Computed minimum direct gap and volume per atom across crystals that contain silicon

So far, 17 crystals that contain silicon have been calculated with SCAN in GPAW, and their minimum direct gap and volume per atom are listed in the table. Mean atomic masses were taken from the formulas, not from the calculations.

```
crystal,structure,mean atomic mass (u),minimum direct gap (eV),volume per atom (Å³)
Si3Sn,P-4m2,50.7,0.74,23.243
Si3Ge5,P-43m,55.9,0.70,21.636
Si7Sn,P-43m,39.4,0.42,21.588
SiGe,Pmma,50.4,0.79,21.314
SiGe,P6_3mc,50.4,0.55,21.298
Si2Ge,I-4m2,42.9,0.82,20.869
Ru4SiGe3,R3,81.3,0.34,13.785
MoSi2,P6_222,50.7,0.79,13.264
GeSiC2,R3m,31.2,2.37,11.611
Zr3SiO8,R-3m,35.8,3.89,10.396
SiC,wurtzite,20.0,4.47,10.371
SiC,zinc blende,20.0,5.05,10.367
SiC,P6_3mc,20.0,3.78,10.365
HfSiO4,Cmmm,45.1,2.47,10.133
SiSn3O8,R-3,42.7,2.20,9.974
SnSiO4,Cmmm,35.1,3.09,9.834
SiGeO4,Cmmm,27.5,3.84,8.572
```

As a rule, a higher mean atomic mass goes along with a smaller minimum direct gap in this table. For SiGe (Pmma) and Si7Sn, things go the other way: SiGe (Pmma) leads in mean atomic mass with 50.4 u against 39.4 u, but its minimum direct gap is larger, at 0.79 eV compared with 0.42 eV. Averaged over the 4 crystals that contain carbon, the minimum direct gap is 3.92 eV, compared with 1.59 eV for all others.